For 11 crystals of space group Cm, the effective hole mass, mean nearest-neighbour distance and formation energy were calculated with rVV10 using the unnamed code, and the results are collected in the following table.

| crystal | hole mass (mₑ) | mean nearest-neighbour distance (Å) | formation energy (eV/atom) |
|---|---|---|---|
| AlB2PN2 | 1.239 | 1.60 | -0.59 |
| InB2PN2 | 1.097 | 1.65 | -0.19 |
| Sn4NClF4 | 0.875 | 2.20 | -1.53 |
| Si2Te3S | 1.235 | 2.37 | -0.13 |
| Mo4TeS7 | 0.929 | 2.46 | -0.85 |
| Ge7SnS8 | 0.581 | 2.49 | -0.46 |
| Ge4Sn2Pb2SeS7 | 0.690 | 2.55 | -0.51 |
| Ge4TeSe2S | 0.596 | 2.59 | -0.24 |
| ZrHf2Se4S2 | 0.574 | 2.63 | -1.43 |
| Ge2SnPbSe3S | 0.641 | 2.64 | -0.41 |
| Ge3Sn2Pb3Te2Se6 | 0.464 | 2.77 | -0.34 |

On the whole, a larger effective hole mass goes with a smaller mean nearest-neighbour distance in this table. Compared with Ge7SnS8, Ge2SnPbSe3S has the larger effective hole mass (0.641 mₑ against 0.581 mₑ). Even so, its mean nearest-neighbour distance is larger: 2.64 Å against 2.49 Å. With 1.239 mₑ, AlB2PN2 shows the largest effective hole mass of the set, whereas Ge3Sn2Pb3Te2Se6, at 0.464 mₑ, shows the smallest effective hole mass.